**Table of density of states near the Fermi level and surface energy for films with (001) faces**

Using FLEUR MaX-R8.1 with PBE, we computed density of states near the Fermi level and surface energy for 18 films with (001) faces. The values follow.

```
crystal      crystal structure    film  DOS within 0.2 eV of the Fermi level (states/eV per atom)  surface energy (J/m²)
Te(001)                  Pm-3m  12.8 Å                                                       0.57                   0.14
InTe(001)            rock salt   9.4 Å                                                       0.43                   0.18
CrTe(001)            rock salt  14.3 Å                                                       0.52                   0.33
In(001)                 I4/mmm  11.6 Å                                                       0.59                   0.37
NiPdGe(001)             P4/nmm  18.9 Å                                                       0.18                   1.02
Au(001)                    bcc  14.9 Å                                                       0.29                   1.02
TiGe2(001)                Fddd   4.4 Å                                                       0.61                   1.29
Cu(001)                    fcc  21.7 Å                                                       0.31                   1.47
TaC(001)             rock salt  11.2 Å                                                       0.33                   1.55
NbW(001)                  Cmme   9.2 Å                                                       0.72                   2.21
Zr2Ag(001)              I4/mmm  12.1 Å                                                       1.42                   2.32
Rh(001)                    fcc   9.6 Å                                                       1.60                   2.41
Ta(001)                    bcc  13.3 Å                                                       0.98                   2.47
TiCu(001)               P4/nmm  11.8 Å                                                       1.14                   2.52
Fe(001)                    bcc   8.5 Å                                                       1.11                   2.58
WMo2(001)                 Fmmm  13.5 Å                                                       0.77                   2.89
W2Mo(001)                 Fmmm  13.5 Å                                                       0.66                   3.21
Mo(001)                    bcc   6.3 Å                                                       1.29                   3.22
```

Values of density of states near the Fermi level run from 0.18 states/eV per atom (NiPdGe(001)) up to 1.60 states/eV per atom (Rh(001)). Crystals whose surface energy is higher tend to have a higher density of states near the Fermi level as well. An exception: W2Mo(001) has the higher surface energy (3.21 J/m² against 2.32 J/m² for Zr2Ag(001)) but a lower density of states near the Fermi level (0.66 states/eV per atom against 1.42 states/eV per atom). Compared with Te(001), NiPdGe(001) too has a higher surface energy (1.02 J/m² to 0.14 J/m²) and yet a lower density of states near the Fermi level (0.18 states/eV per atom to 0.57 states/eV per atom).